Listed below are the refractive index, minimum optical phonon frequency and lattice parameter a of 7 crystals of space group Cmc2_1. All values were calculated with PBE in VASP 6.6.1.

| crystal | long-wavelength refractive index | min. optical phonon at Γ (cm⁻¹) | a (Å) |
|---|---|---|---|
| ScAl2N3 | 2.333 | 207 | 9.8804 |
| Si2N2O | 1.833 | 175 | 8.9658 |
| Al2GaN3 | 2.223 | 174 | 9.4701 |
| Ge2N2O | 2.036 | 136 | 9.4319 |
| Ti2N2O | 2.448 | 114 | 10.0931 |
| Si2P2O | 2.716 | 102 | 10.0875 |
| Si2As2O | 2.929 | 73 | 10.4612 |

Crystals with a larger lattice parameter a tend to have a higher refractive index. Against this tendency, Ti2N2O has a larger lattice parameter a than Si2P2O (10.0931 Å and 10.0875 Å) and still a lower refractive index (2.448 and 2.716).

In the table, the highest refractive index belongs to Si2As2O (2.929) and the lowest refractive index to Si2N2O (1.833). In the series Si2N2O 1.833, Si2P2O 2.716, Si2As2O 2.929, one element moves down its group and the refractive index increases at each step.